Electron affinity, ionisation energy and band gap in films with (11-20) faces

I calculated the electron affinity, ionisation energy and band gap of 6 films with (11-20) faces with PBE in GPAW, and the table below lists the results. I used structures relaxed with PBEsol as input for these calculations.

| crystal | crystal structure | film | electron affinity (eV) | ionisation energy (eV) | band gap (eV) |
|---|---|---|---|---|---|
| Si(11-20) | P6_3/mmc | 15.3 Å, H-capped | 3.6 | 4.5 | 0.898 |
| AlGaSbAs(11-20) | P3m1 | 6.2 Å | 4.6 | 5.0 | 0.414 |
| AgBiS2(11-20) | R-3m | 8.3 Å | 3.4 | 5.1 | 1.724 |
| Al2InAs3(11-20) | P3m1 | 6.2 Å | 4.8 | 5.2 | 0.367 |
| Hg2TeS(11-20) | P3m1 | 6.6 Å | 4.2 | 5.4 | 1.196 |
| Zn2TeS(11-20) | R3m | 4.0 Å | 2.7 | 5.7 | 2.938 |

As a rule, a larger band gap goes with a smaller electron affinity in this table. Compare Hg2TeS(11-20) with Si(11-20): the first has the larger band gap (1.196 eV against 0.898 eV) and still the larger electron affinity (4.2 eV against 3.6 eV). The 3 crystals that contain sulfur have a mean band gap of 1.953 eV, the others one of 0.560 eV.